**Point defects in crystals that contain titanium: substitution energy and maximum atomic spin moment**

This page collects calculated substitution energy and maximum atomic spin moment for 14 point defects in crystals that contain titanium. The calculations were carried out in VASP at the PBE level.

```
crystal    crystal structure                                                               defect  substitution energy (eV)  max. spin moment of an atom (μB)
BaTiO3                  Amm2  Fe-doped, +0.5% biaxial strain in the (001) plane, cell of 30 atoms                     6.335                               3.1
Mg2TiGeO6                 R3                                           Bi-doped, cell of 40 atoms                     5.835                               0.2
LiTi2O4               spinel                                           Fe-doped, cell of 28 atoms                     3.760                               3.3
TiPN3                   Amm2                                            C-doped, cell of 30 atoms                     3.441                               0.3
Li4TiO4                 Cmcm                                           Sc-doped, cell of 36 atoms                     2.869                               0.2
HfTiO4                 I-4m2                                            V-doped, cell of 30 atoms                     2.637                               0.9
TiMnO3                   R-3                                            V-doped, cell of 40 atoms                     2.290                               4.3
Ti4AlCdC2              P-6m2                                           Fe-doped, cell of 32 atoms                     1.931                               2.6
Ti2Br3Cl3                  –                                    Sn-doped, sheet, cell of 32 atoms                     1.728                               0.9
ZrTi2VC4                Pmmm                                           Mn-doped, cell of 32 atoms                     1.669                               2.3
BaTiFe2O6                 R3                                           Nb-doped, cell of 40 atoms                     0.428                               3.7
TiNbRu2              Heusler                                           Fe-doped, cell of 32 atoms                     0.163                               1.9
MgTiSnTe4                  –                                    Al-doped, sheet, cell of 28 atoms                     0.160                               0.6
Ti2MnOs              Heusler                                           Co-doped, cell of 32 atoms                    −0.540                               0.7
```

When the maximum atomic spin moment and the substitution energy are compared across the table, no consistent relation is found. The mean substitution energy is 3.451 eV for the 7 crystals that contain oxygen and 1.222 eV for all others.